## Table of maximum atomic spin moment, volume per atom and density of states near the Fermi level for crystals of three elements

For each of 7 crystals of three elements, the maximum atomic spin moment, volume per atom and density of states near the Fermi level were calculated with PBE+D3(BJ) in VASP and entered in the table below.

| crystal | max. spin moment of an atom (μB) | volume per atom (Å³) | DOS within 0.2 eV of the Fermi level (states/eV per atom) |
|---|---|---|---|
| VSn2Se6 (P-3m1) | 1.4 | 23.40 | 0.365 |
| VPtSe4 (C2/m) | 1.3 | 19.99 | 0.404 |
| VInSe4 (P2/m) | 0.6 | 22.05 | 0.546 |
| VTeS (P-3m1) | 0.6 | 20.18 | 0.606 |
| NbFeS4 (P-6m2) | 1.5 | 17.11 | 0.671 |
| VAsBr (P3m1) | 0.7 | 19.38 | 0.714 |
| FeSbS4 (P3m1) | 1.7 | 18.93 | 0.915 |

The volume per atom and the density of states near the Fermi level broadly run against each other: crystals whose volume per atom is larger mostly have a lower density of states near the Fermi level. An exception is VInSe4: its volume per atom is larger than that of VPtSe4 (22.05 Å³ against 19.99 Å³), yet its density of states near the Fermi level is higher (0.546 states/eV per atom against 0.404 states/eV per atom).